### Density of states near the Fermi level, Poisson's ratio and bulk modulus calculated for crystals of three elements

The density of states near the Fermi level, Poisson's ratio and bulk modulus of 18 crystals of three elements, calculated at the PBEsol level with the unnamed plane-wave code, are listed in the table.

| crystal | structure | DOS within 0.2 eV of the Fermi level (states/eV per atom) | Poisson's ratio | bulk modulus (GPa) |
|---|---|---|---|---|
| Th3LaZn2 | Fmm2 | 1.16 | 0.318 | 67.0 |
| AlFe2Sn | Heusler | 0.98 | 0.279 | 187.0 |
| Cu2AgRu | P3m1 | 0.82 | 0.356 | 184.6 |
| TiAl2Co | P4/mmm | 0.76 | 0.244 | 146.5 |
| VWC2 | R3m | 0.60 | 0.393 | 241.2 |
| ZrTaSi | Ima2 | 0.55 | 0.228 | 176.2 |
| WMoC | Pmn2_1 | 0.53 | 0.278 | 334.9 |
| LuYCu2 | Heusler | 0.52 | 0.288 | 82.9 |
| Sc2AlC2 | I4/mmm | 0.51 | 0.216 | 137.5 |
| Al4Ni5Cu | P4/mmm | 0.46 | 0.349 | 178.0 |
| Nb2Mo3N5 | P-6m2 | 0.39 | 0.265 | 360.7 |
| GaIn3Se4 | Cmmm | 0.39 | 0.347 | 53.0 |
| GaCu3N | Pm-3m | 0.37 | 0.392 | 142.1 |
| NbMoN2 | Imm2 | 0.36 | 0.248 | 357.8 |
| Ta2GaC | R3m | 0.35 | 0.250 | 213.1 |
| CaNiCl3 | cubic perovskite | 0.28 | 0.385 | 60.5 |
| GaMoO4 | Cmmm | 0.24 | 0.289 | 228.6 |
| TiAl6W | Cmmm | 0.24 | 0.189 | 134.8 |

TiAl2Co and NbMoN2 have nearly the same Poisson's ratio (0.244 and 0.248) but clearly different densities of states near the Fermi level (0.76 states/eV per atom and 0.36 states/eV per atom). Within this table, the density of states near the Fermi level shows no systematic dependence on the Poisson's ratio. The mean density of states near the Fermi level is 0.34 states/eV per atom for the 4 members that contain gallium and 0.58 states/eV per atom for the remainder of the set.